Maximum shift of a host atom, defect formation energy and outward shift of the neighbours for a set of point defects in crystals that contain phosphorus

For 15 point defects in crystals that contain phosphorus, the table gives the maximum shift of a host atom, defect formation energy and outward shift of the neighbours as obtained from PET-OMAD-S+D3(BJ) calculations carried out with UPET 0.3.1.

\begin{tabular}{lrrrrr}
\hline
crystal & crystal structure & defect & max. shift of a host atom (Å) & defect formation energy (eV) & mean outward shift of neighbours (Å) \\
\hline
AlGa6P4N3 & R3m & Al-on-Ga antisite (site 2 of 6), cell of 42 atoms & 0.03 & -0.20 & 0.01 \\
Ga2AsP & R3m & As-on-P antisite, cell of 28 atoms & 0.07 & 0.19 & 0.07 \\
CuP2 & P2\_1/c & Cu vacancy, cell of 23 atoms & 0.18 & 0.32 & -0.06 \\
Al6As3PN2 & P31m & P-on-N antisite, cell of 36 atoms & 0.35 & 1.01 & 0.33 \\
Cu3PSe4 & Pmn2\_1 & P vacancy, cell of 31 atoms & 0.48 & 1.82 & -0.27 \\
In3SbP2 & I-4m2 & P vacancy, cell of 29 atoms & 0.65 & 2.12 & -0.38 \\
In2AsP & Pm & As vacancy (site 3 of 3), cell of 23 atoms & 0.47 & 2.23 & -0.27 \\
Al4SbAs2P & Pm & Al vacancy (next to 3 As and 1 Sb), cell of 31 atoms & 0.83 & 2.66 & -0.34 \\
Ga4As3P & Amm2 & As vacancy (site 1 of 2), −1.5\% biaxial strain in the (001) plane, cell of 47 atoms & 0.50 & 2.76 & -0.37 \\
AlGaInP3 & Imm2 & P vacancy (next to 2 Al and 2 Ga), cell of 29 atoms & 0.23 & 3.46 & -0.22 \\
Al2In3As2P3 & Cm & In vacancy (site 1 of 3), cell of 29 atoms & 0.59 & 3.53 & -0.48 \\
AlGa2AsP2 & Cm & Ga vacancy (next to 2 As and 2 P), cell of 35 atoms & 0.38 & 3.79 & -0.31 \\
Ca3Ag3AsP2 & P-62m & Ca vacancy, cell of 26 atoms & 0.18 & 3.97 & -0.04 \\
Al4SbP3 & Cm & Al vacancy (site 4 of 4), cell of 31 atoms & 0.28 & 4.18 & -0.21 \\
TaNbP2 & Pc & Ta vacancy, cell of 31 atoms & 0.09 & 4.25 & -0.06 \\
\hline
\end{tabular}

The largest maximum shift of a host atom in the table belongs to the Al vacancy in Al4SbAs2P (0.83 Å), the smallest to the Al-on-Ga antisite in AlGa6P4N3 (0.03 Å). If the crystals are compared in pairs, the one with the larger maximum shift of a host atom mostly has the smaller outward shift of the neighbours. The P-on-N antisite in Al6As3PN2 and the Ta vacancy in TaNbP2 show that the rule can fail. The maximum shift of a host atom is larger for the P-on-N antisite in Al6As3PN2 (0.35 Å) than for the Ta vacancy in TaNbP2 (0.09 Å), whereas the outward shift of the neighbours is larger for the P-on-N antisite in Al6As3PN2 (0.33 Å) than for the Ta vacancy in TaNbP2 (-0.06 Å). Among the entries, 3 crystals contain antimony. Their maximum shift of a host atom averages 0.59 Å, while the others average 0.30 Å.